Table of gap between filled and empty levels and defect formation energy for point defects in crystals that contain nitrogen

This table lists the gap between filled and empty levels and defect formation energy of 11 point defects in crystals that contain nitrogen, calculated with PBE in VASP 6.6.1.

```
crystal      crystal structure                                                                       defect  gap between filled and empty levels (eV)  defect formation energy (eV)
Al2GaN3                   P3m1  Al-on-Ga antisite, +2% biaxial strain in the (0001) plane, cell of 24 atoms                                      2.83                         -1.82
GaIn2B3P3N3               P31m                                          Ga-on-In antisite, cell of 36 atoms                                      0.04                         -0.94
YAl2N3                   P-3m1                                           Al-on-Y antisite, cell of 24 atoms                                      1.23                          0.61
Si3Ge3N8                   P-6                                            Li interstitial, cell of 29 atoms                                      0.00                          1.26
GaIn5N6                   P3m1                                    N vacancy (site 3 of 6), cell of 35 atoms                                      0.00                          1.27
Al3Ga2InN6                  Cm                            In-on-Ga antisite (site 2 of 2), cell of 36 atoms                                      1.95                          1.32
AlGaIn2N4                   Pm                                             H interstitial, cell of 33 atoms                                      0.00                          1.44
AlGaPN                     R3m                                           P-on-Al antisite, cell of 28 atoms                                      0.02                          1.73
ScAlGa2N4                 P3m1                                          Ga-on-Sc antisite, cell of 32 atoms                                      2.20                          2.16
Si5GeN8                     Pm                                    N vacancy (site 6 of 8), cell of 27 atoms                                      0.00                          5.24
AlGaInN3                  Pmm2                                   In vacancy (site 2 of 2), cell of 23 atoms                                      0.15                          5.32
```

Sorting by defect formation energy doesn't bring the gap between filled and empty levels into any clear order here. On average, the gap between filled and empty levels is 1.20 eV for the 7 crystals that contain aluminium and 0.01 eV for the rest.

All defects here are neutral. Their energies refer to atoms exchanged with the pure elements.